## Computed electron affinity, ionisation energy and band gap for films with (010) faces that contain antimony

This table holds electron affinity, ionisation energy and band gap for 13 films with (010) faces that contain antimony, all calculated in GPAW at the PBE level.

```
crystal            crystal structure    film  electron affinity (eV)  ionisation energy (eV)  band gap (eV)
Bi3SbTe5Se(010)                   Cm   4.3 Å                    3.51                   4.994          1.485
Sb4Te5Se(010)                     Cm   4.2 Å                    3.52                   5.007          1.486
Ge2BiSbTe5(010)                   Cm   6.2 Å                    3.77                   4.614          0.844
AlGa2SbAs2(010)                   Cm   8.4 Å                    3.96                   4.933          0.969
Al3Ga2Sb3As2(010)                 Cm   8.5 Å                    3.99                   4.909          0.914
Ga2InSb3(010)                   Imm2  13.5 Å                    4.01                   4.503          0.489
AlGaIn2Sb4(010)                   Cm  11.4 Å                    4.03                   4.626          0.594
Al2GaSbAs2(010)                   Cm   8.4 Å                    4.05                   5.082          1.034
Al2GaSb3(010)                   Imm2  19.8 Å                    4.08                   4.708          0.624
BiSb3Te4Se2(010)                  Cm   8.4 Å                    4.13                   5.129          1.001
LiSbSe2(010)                      Cm   5.7 Å                    4.28                   5.066          0.784
In3Sb2As(010)                   Imm2   6.9 Å                    4.33                   4.764          0.432
Sb2Te2Se(010)                     Pm  14.7 Å                    4.52                   4.899          0.376
```

At the top of the band gap range is Sb4Te5Se(010) with 1.486 eV. At the bottom is Sb2Te2Se(010) with 0.376 eV. A larger band gap generally goes with a higher ionisation energy, though not in every case. Compare Ge2BiSbTe5(010) and Sb2Te2Se(010): band gap is 0.844 eV and 0.376 eV, ionisation energy is 4.614 eV and 4.899 eV. So Ge2BiSbTe5(010) has the larger band gap but the lower ionisation energy. Averaged over the 3 crystals that contain indium, band gap is 0.505 eV. Over the remaining crystals it is 0.952 eV.